# The band gap, Young's modulus and bulk modulus of crystals that contain iodine

This table gives the band gap, Young's modulus and bulk modulus of 11 crystals that contain iodine. The figures were calculated, using vdW-DF-cx within SIESTA.

| crystal | band gap (eV) | Young's modulus (GPa) | bulk modulus (GPa) |
|---|---|---|---|
| Ni2PI (P-6m2) | 0.0 | 45.26 | 99 |
| Zn2IN (P3m1) | 0.3 | 53.28 | 52 |
| Hg2PI (R3m) | 0.0 | 18.57 | 34 |
| YI (P-3m1) | 0.0 | 37.12 | 28 |
| Mg2PI (R3m) | 1.2 | 23.04 | 27 |
| Li4H3I (Pm-3m) | 3.5 | 44.19 | 23 |
| Li4HI3 (Pm-3m) | 3.3 | 39.50 | 22 |
| MgI2 (CdI2 type) | 3.5 | 29.17 | 19 |
| Cd2I3Cl (R-3m) | 1.9 | 24.23 | 18 |
| CsSnI3 (cubic perovskite) | 0.3 | 23.10 | 18 |
| K5ICl4 (R-3m) | 3.8 | 22.78 | 16 |

Averaged over the 3 crystals that contain phosphorus, the band gap is 0.4 eV. For the remaining crystals it is 2.1 eV. As a general trend, a crystal with a larger band gap tends to have a lower bulk modulus. The trend does not hold for Li4H3I and CsSnI3. Although the band gap of Li4H3I is larger (3.5 eV against 0.3 eV), its bulk modulus of 23 GPa is higher than the 18 GPa of CsSnI3.